Calculations were carried out with UPET at the PET-OMat-S level for 7 crystals of three elements. The density and volume per atom obtained are listed below. Unlike the other quantities, the mean atomic mass follows from the composition alone and was not obtained from the calculations.

\begin{tabular}{lrrr}
\hline
crystal & density (g/cm³) & mean atomic mass (u) & volume per atom (Å³) \\
\hline
TaNbW2 (P4/mmm) & 15.572 & 160 & 17.1 \\
HfTaN2 (P-3m1) & 13.935 & 97 & 11.5 \\
In2SbAs (R-3m) & 6.746 & 107 & 26.2 \\
Al2Ni9Pd (P4/mmm) & 8.301 & 57 & 11.5 \\
La2Al3Pb (Pmm2) & 5.874 & 94 & 26.7 \\
Co5Si3Ge2 (P4/mmm) & 7.546 & 52 & 11.5 \\
CoNiB2 (Pmc2\_1) & 7.334 & 35 & 7.9 \\
\hline
\end{tabular}

Among the crystals listed, the volume per atom is largest for La2Al3Pb, at 26.7 Å³, and smallest for CoNiB2, at 7.9 Å³. Crystals with a larger volume per atom tend to have a higher mean atomic mass as well. Not every pair fits. For La2Al3Pb the volume per atom is 26.7 Å³ and the mean atomic mass is 94 u. For TaNbW2 they are 17.1 Å³ and 160 u. The mean atomic mass of La2Al3Pb is lower, although its volume per atom is larger.